### Work function, mean nearest-neighbour distance and density of states near the Fermi level for a set of films with (001) faces

Table contents: work function, mean nearest-neighbour distance and density of states near the Fermi level of 12 films with (001) faces, from PBE calculations performed with CP2K 2026.2.

| crystal | crystal structure | film | work function (eV) | mean nearest-neighbour distance (Å) | DOS within 0.2 eV of the Fermi level (states/eV per atom) |
|---|---|---|---|---|---|
| Pt(001) | fcc | 9.9 Å | 5.641 | 2.781 | 1.884 |
| VPt2(001) | Immm | 12.6 Å | 5.224 | 2.706 | 1.175 |
| ReW2(001) | Fmmm | 6.6 Å | 5.001 | 2.657 | 0.991 |
| RhO2(001) | rutile | 7.8 Å | 5.566 | 1.926 | 0.904 |
| TiGe2(001) | Fddd | 10.9 Å | 4.257 | 2.646 | 0.770 |
| TiSi2(001) | Fddd | 4.3 Å | 3.979 | 2.480 | 0.755 |
| TaW2(001) | Fmmm | 13.5 Å | 4.899 | 2.730 | 0.625 |
| Ti2Al3Ge(001) | – | 12 Å, Ge at the surface | 3.650 | 2.727 | 0.500 |
| SnP(001) | rock salt | 22.4 Å | 4.390 | 2.758 | 0.408 |
| NbC(001) | rock salt | 13.3 Å | 3.800 | 2.182 | 0.343 |
| TiC(001) | rock salt | 8.6 Å | 4.426 | 2.121 | 0.174 |
| LaSb(001) | rock salt | 16.1 Å | 3.996 | 3.238 | 0.118 |

No correlation between work function and mean nearest-neighbour distance can be identified from these values. The mean nearest-neighbour distance of LaSb(001), 3.238 Å, is the maximum of the set. The minimum, 1.926 Å, belongs to RhO2(001).